Calculated mean nearest-neighbour distance and density of crystals that contain chromium

This table brings together the mean nearest-neighbour distance and density of 12 crystals that contain chromium. The numbers come from calculations with MACE-MPA-0 in MACE. The mean atomic mass listed for each crystal is fixed by its formula and is not an outcome of the calculations.

| crystal | structure | mean nearest-neighbour distance (Å) | density (g/cm³) | mean atomic mass (u) |
|---|---|---|---|---|
| MgCrO4 | Cmcm | 1.730 | 3.0 | 23 |
| CrMoB8 | C2/m | 1.843 | 4.8 | 23 |
| Cr2O3 | R-3c | 2.008 | 4.9 | 30 |
| VCrH | Cm | 1.812 | 6.4 | 35 |
| ZnCr4FeS8 | F-43m | 2.348 | 3.9 | 42 |
| CrMoC2 | R-3m | 2.085 | 7.6 | 43 |
| Cr3MoN2 | Imm2 | 1.952 | 7.5 | 47 |
| NbCrMo2N4 | P-3m1 | 2.146 | 8.3 | 49 |
| CrFeCoNi | Pmm2 | 2.471 | 8.4 | 56 |
| CrBiO3 | R3c | 2.088 | 8.1 | 62 |
| TaCrWAsP2 | Cm | 2.446 | 10.4 | 92 |
| CrPt3 | Cu3Au type | 2.773 | 17.5 | 159 |

The largest mean nearest-neighbour distance belongs to CrPt3 and the smallest mean nearest-neighbour distance to MgCrO4, with 2.773 Å and 1.730 Å respectively. Sorting the table by mean atomic mass shows that the mean nearest-neighbour distance mostly increases along with it, in the sense that a higher mean atomic mass tends to go with a larger mean nearest-neighbour distance. Not every crystal fits, though. Cr3MoN2 has a mean atomic mass of 47 u against 42 u for ZnCr4FeS8, but its mean nearest-neighbour distance, at 1.952 Å, is smaller than the 2.348 Å of ZnCr4FeS8.